The mean nearest-neighbour distance and band gap in this table rest on calculations with r2SCAN in VASP and cover 13 crystals of space group R-3c that contain oxygen. The mean atomic mass does not come from the calculations. It follows from the formula.

| crystal | mean nearest-neighbour distance (Å) | band gap (eV) | mean atomic mass (u) |
|---|---|---|---|
| LaVO3 | 2.077 | 0.00 | 47.6 |
| LuPO3 | 1.803 | 0.00 | 50.8 |
| LaNiO3 | 2.033 | 0.00 | 49.1 |
| CaNbO3 | 2.096 | 0.00 | 36.2 |
| NbCuO3 | 1.983 | 0.43 | 40.9 |
| LaCoO3 | 2.024 | 0.47 | 49.2 |
| TlBO3 | 1.555 | 1.18 | 52.6 |
| CoCO3 | 1.452 | 1.43 | 23.8 |
| AlInO3 | 1.941 | 2.77 | 38.0 |
| CaGeO3 | 1.834 | 3.50 | 32.1 |
| LiNO3 | 1.431 | 3.58 | 13.8 |
| AlGaO3 | 1.843 | 3.74 | 28.9 |
| MgCO3 | 1.450 | 5.73 | 16.9 |

A higher mean atomic mass generally goes along with a smaller band gap in this table, although the trend is not strict. Compared with CaNbO3, TlBO3 has a higher mean atomic mass (52.6 u against 36.2 u) and still a band gap that is larger (1.18 eV against 0.00 eV). The 3 crystals that contain lanthanum have a mean band gap of 0.16 eV, the others a mean of 2.24 eV.